The table below lists the calculated Young's modulus, elastic constant C33 and Debye temperature of 11 crystals that contain phosphorus. All values were obtained with MACE-MPA-0 in MACE 0.3.16.

```
crystal     structure  Young's modulus (GPa)  C33 (GPa)  elastic Debye temperature (K)
Mg2SnPBr3      P4/mmm                   48.7       54.8                         245.16
GaIn2AsP2        P3m1                   71.2      118.2                         271.37
SrZn2AsP         P3m1                   81.6      116.7                         301.82
Li2AgP       P6_3/mmc                   63.3       97.3                         326.32
Sc2AlGa3P6       P31m                   67.0      108.4                         334.24
BPS4              I-4                   54.1       57.7                         368.61
Ta2AsP          P-6m2                  281.0      376.3                         399.64
Al3Ga2InP6       P31m                  107.6      173.0                         422.01
GaNi5P         P4/mmm                  189.8      248.0                         440.12
B5Sb2AsP2         R3m                  153.2      276.6                         468.99
Zr5P3C2          R-3m                  263.3      260.0                         554.73
```

As a rule, though not without exceptions, a higher Young's modulus goes along with a higher elastic constant C33 in this set. An exception is SrZn2AsP: its Young's modulus is higher than that of GaIn2AsP2 (81.6 GPa against 71.2 GPa), yet its elastic constant C33 is lower (116.7 GPa against 118.2 GPa). The values of the elastic constant C33 span from 54.8 GPa, found for Mg2SnPBr3, to 376.3 GPa, found for Ta2AsP. Some of these crystals exist only on paper, and calculations of this kind cannot show whether all of them can be made.